Each row of the table corresponds to one of 10 crystals that contain cobalt and gives its maximum atomic spin moment and formation energy. The values were calculated with PBE using the unnamed code.

<table>
<tr><th>crystal</th><th>max. spin moment of an atom (μB)</th><th>formation energy (eV/atom)</th></tr>
<tr><td>MnFe2Co (Imm2)</td><td>2.38</td><td>0.05</td></tr>
<tr><td>FeCoNi2Pd2Pt2 (Pmmm)</td><td>3.20</td><td>-0.07</td></tr>
<tr><td>Al2CoNi (P4/mmm)</td><td>0.53</td><td>-0.62</td></tr>
<tr><td>FeCo2Si (Heusler)</td><td>2.77</td><td>-0.35</td></tr>
<tr><td>Nb3Co8Mo (P-4m2)</td><td>0.49</td><td>-0.11</td></tr>
<tr><td>CoMo (CsCl type)</td><td>1.58</td><td>0.26</td></tr>
<tr><td>CoNiCuRh (C2)</td><td>1.92</td><td>0.09</td></tr>
<tr><td>AlCoCu2 (R-3m)</td><td>1.72</td><td>0.05</td></tr>
<tr><td>Fe4Co3 (R-3m)</td><td>2.57</td><td>0.08</td></tr>
<tr><td>Nb3Co8 (C2/m)</td><td>0.98</td><td>-0.09</td></tr>
</table>

The formation energy is highest for CoMo, with 0.26 eV/atom, and lowest for Al2CoNi, with -0.62 eV/atom. The formation energies do not follow the maximum atomic spin moments in any clear way across this set.